# Table of elastic constant C44, Poisson's ratio and elastic constant C12 for crystals of space group P4/nmm

Here you find 14 crystals of space group P4/nmm. For each of them, the elastic constant C44, Poisson's ratio and elastic constant C12 were calculated with MACE-MPA-0 in MACE, and the table shows the results.

```
crystal,C44 (GPa),Poisson's ratio,C12 (GPa)
TaPO5,52,0.2617,53.42
Li2ZrSiO5,63,0.2828,39.44
TaSiP,90,0.2479,102.43
TaCrN,108,0.3014,231.41
Ta2Ni3,91,0.3131,159.39
NbAu,47,0.3841,138.64
FeAgAs,17,0.3797,77.47
WMoSi4,169,0.2218,188.47
ThCo2As2,74,0.3216,91.31
MoSiAs,97,0.3081,170.41
NaMnP,29,0.1942,37.79
CoCu,96,0.2993,117.46
WO3,61,0.2693,199.33
KLaGeO4,46,0.2699,72.08
```

If you compare the elastic constant C44 and the elastic constant C12 column, you will see that a higher elastic constant C44 mostly goes with a higher elastic constant C12. Not every pair fits. Take CoCu (elastic constant C44 96 GPa, elastic constant C12 117.46 GPa) and WO3 (elastic constant C44 61 GPa, elastic constant C12 199.33 GPa): CoCu has the higher elastic constant C44, yet its elastic constant C12 is lower.